The following table gives the elastic constant C44 and minimum direct gap for 16 crystals that contain phosphorus. The values are results of PBEsol calculations run in the unnamed code.

```
crystal     structure  C44 (GPa)  minimum direct gap (eV)
GaIn3As2P2      P-4m2         41                     0.17
AlIn4As3P2      I-4m2         41                     0.37
Al6Sb3As2P       P3m1         29                     0.46
Al4SbAsP2         R3m         33                     0.65
CaCdSn2P4         I-4         22                     0.76
Ca6As3P          R-3m         20                     0.87
Al2CuPSe2       I-4m2         43                     0.92
Ga2AsP          P-4m2         61                     1.04
Be2SiSnP4         I-4         71                     1.14
CuAg2PS4          I-4         14                     1.16
AlGa4InP6          R3         38                     1.23
ZnGeP2          I-42d         66                     1.24
Al2AsP          P-4m2         55                     1.32
Ca4P2O         I4/mmm         41                     1.38
Li4PH          I4_1/a         23                     1.59
Sr3BPO3      P6_3/mmc         32                     2.28
```

The minimum direct gap and the elastic constant C44 do not appear to be related in any systematic way for these crystals.